Calculated band gaps for crystals of space group P-1 that contain oxygen

For 6 crystals of space group P-1 that contain oxygen, the band gaps were calculated with PBE in VASP. The results are listed in the table below. The mean atomic mass is not a calculated result. It follows directly from the chemical formula.

| crystal | band gap (eV) | mean atomic mass (u) |
|---|---|---|
| MgO | 2.7 | 20 |
| H6C3NO | 4.4 | 7 |
| Na3AlO3 | 2.4 | 21 |
| Sb2O | 0.0 | 87 |
| SnPb2O3 | 1.2 | 97 |
| CdSb2O4 | 2.1 | 60 |

The band gap ranges from 0.0 eV for Sb2O to 4.4 eV for H6C3NO. In most of the table, where the band gap is larger, the mean atomic mass is lower. Compare SnPb2O3 (band gap 1.2 eV, mean atomic mass 97 u) with Sb2O (band gap 0.0 eV, mean atomic mass 87 u). The band gap is larger for SnPb2O3, but the mean atomic mass is higher, contrary to the tendency.